Here are 6 tin vacancies in crystals that contain carbon, each with its defect formation energy, maximum shift of a host atom and outward shift of the neighbours as calculated by SevenNet-l3i5. The calculations were run in SevenNet.

```
crystal      crystal structure                                      defect  defect formation energy (eV)  max. shift of a host atom (Å)  mean outward shift of neighbours (Å)
SnC                zinc blende                Sn vacancy, cell of 31 atoms                           6.2                          0.344                                 0.344
Si4Ge3Sn4C5                 Pm  Sn vacancy (site 1 of 4), cell of 31 atoms                           2.7                          0.324                                 0.221
Si3SnC4                  P-43m                Sn vacancy, cell of 63 atoms                           4.7                          0.071                                 0.047
Sc3SnC                   Pm-3m                Sn vacancy, cell of 34 atoms                           2.6                          0.038                                 0.036
SiSnC2                    P3m1  Sn vacancy (site 2 of 2), cell of 31 atoms                           5.5                          0.078                                 0.034
Ti2SnC                P6_3/mmc                Sn vacancy, cell of 31 atoms                           1.6                          0.021                                 0.010
```

There is a general tendency in the table for a larger outward shift of the neighbours to go along with a larger maximum shift of a host atom. The tendency does not hold everywhere. Compared with the Sn vacancy in SiSnC2, the Sn vacancy in Si3SnC4 has a larger outward shift of the neighbours (0.047 Å against 0.034 Å) but a smaller maximum shift of a host atom (0.071 Å against 0.078 Å). The outward shift of the neighbours ranges from 0.010 Å for the Sn vacancy in Ti2SnC up to 0.344 Å for the Sn vacancy in SnC. All defects are treated as neutral, with energies given for atoms exchanged with the pure elements.